The following table gives 10 silicon-doped crystals together with their substitution energy and change in volume per atom, as obtained from PET-OMat-S calculations run in UPET.

```
crystal     crystal structure                                                               defect  substitution energy (eV)  change in volume (%)
ZnS                    P6_3mc                                           Si-doped, cell of 48 atoms                       4.2                 0.685
In3SbAs2                 P3m1                                           Si-doped, cell of 24 atoms                       0.9                -2.478
Al3SbAs2                 Imm2                                           Si-doped, cell of 30 atoms                       0.9                -1.515
Al2TeC                    R3m                                           Si-doped, cell of 64 atoms                       0.7                -0.057
Sn                    diamond                                           Si-doped, cell of 32 atoms                       0.5                -1.618
Zn2AuPtGe2                R3m                                           Si-doped, cell of 24 atoms                       0.0                -0.881
CaPd2Ge2               I4/mmm  Si-doped, −1.5% biaxial strain in the (001) plane, cell of 25 atoms                      -0.2                -0.635
Co2NiS4              I4_1/amd                                           Si-doped, cell of 28 atoms                      -0.4                 1.102
FeNi3              Cu3Au type                                           Si-doped, cell of 32 atoms                      -0.8                 0.098
Ge3N4                    P31c                                           Si-doped, cell of 28 atoms                      -2.3                -1.431
```

The substitution energy and the change in volume per atom seem to vary independently in this set of crystals, with no clear pattern linking them. The change in volume per atom is largest for Si-doped Co2NiS4 (1.102 %) and smallest for Si-doped In3SbAs2 (-2.478 %).